## The maximum zone-centre phonon frequency without LO shift, volume per atom and density of crystals that contain zirconium

The values in the table come from PET-OMat-S calculations in UPET 0.3.1 and give the maximum zone-centre phonon frequency without LO shift, volume per atom and density of 18 crystals that contain zirconium.

| crystal | max. phonon at Γ, no LO shift (cm⁻¹) | volume per atom (Å³) | density (g/cm³) |
|---|---|---|---|
| ZrNiH2 (Cmmm) | 1208.88 | 8.9 | 7.048 |
| Ba2ZrTiO6 (Fm-3m) | 744.05 | 14.1 | 6.003 |
| ZrHf2NbO8 (Pmm2) | 668.24 | 11.2 | 8.254 |
| Zr3Al2W3C4 (P-3m1) | 662.77 | 14.0 | 9.192 |
| ZrNb2Mo2N5 (Imm2) | 613.32 | 11.0 | 8.146 |
| ZrTiWC (P-6m2) | 613.02 | 15.0 | 9.270 |
| Zr4Nb2C3N3 (P3m1) | 611.02 | 12.1 | 7.182 |
| ZrHfNb4N6 (C2/m) | 609.01 | 11.4 | 8.823 |
| ZrFePdSi2 (I-4m2) | 497.58 | 14.8 | 6.935 |
| Zr3VN (Cmcm) | 497.13 | 17.1 | 6.562 |
| ZrTiSi2 (Pmc2_1) | 415.62 | 16.5 | 4.927 |
| ZrTi2NiSi4 (Pmm2) | 390.95 | 15.1 | 4.917 |
| Zr2HfNbSi4 (Pmm2) | 372.76 | 17.6 | 6.684 |
| ZrSnS4 (Cmmm) | 363.95 | 23.7 | 3.952 |
| ZrPdSi2 (P4/mmm) | 330.91 | 15.9 | 6.647 |
| Zr2SiGe (Pmmm) | 321.05 | 18.8 | 6.255 |
| ZrHfAlFe (F-43m) | 278.81 | 17.0 | 8.595 |
| ZrMnCu2 (P4mm) | 233.79 | 15.2 | 7.442 |

The table shows a general tendency for the volume per atom to decrease as the maximum zone-centre phonon frequency without LO shift increases, although not in every case. Zr2HfNbSi4 and ZrMnCu2 go against this tendency: Zr2HfNbSi4 has the higher maximum zone-centre phonon frequency without LO shift (372.76 cm⁻¹ against 233.79 cm⁻¹), yet its volume per atom is larger (17.6 Å³ against 15.2 Å³). Ba2ZrTiO6 and ZrNb2Mo2N5 form a further exception: Ba2ZrTiO6 has the higher maximum zone-centre phonon frequency without LO shift (744.05 cm⁻¹ against 613.32 cm⁻¹), yet its volume per atom of 14.1 Å³ is larger than the 11.0 Å³ of ZrNb2Mo2N5. The maximum zone-centre phonon frequency without LO shift ranges from 233.79 cm⁻¹ for ZrMnCu2 to 1208.88 cm⁻¹ for ZrNiH2. The mean maximum zone-centre phonon frequency without LO shift is 388.14 cm⁻¹ among the 6 crystals that contain silicon and 592.00 cm⁻¹ among the others.